# Crystals of space group Pmma: calculated band gaps

The band gaps given below for 6 crystals of space group Pmma were obtained from LDA calculations performed with VASP 6.6.1. Structural relaxation had been carried out with PBE before the present calculations. The mean atomic mass is fixed by the chemical formula and is therefore not a result of the calculations.

```
crystal,mean atomic mass (u),band gap (eV)
ZrHfSi4,64,0.000
Co2CuGe2,65,0.000
SrRu2PbO6,59,0.000
TiWO5,45,0.346
ScTaPb2S6,83,0.385
BaSrZr2O6,50,3.074
```

A mean band gap of 1.140 eV is found for the 3 crystals that contain oxygen, and a mean of 0.128 eV for all others. No clear relation between the band gap and the mean atomic mass is apparent in this table.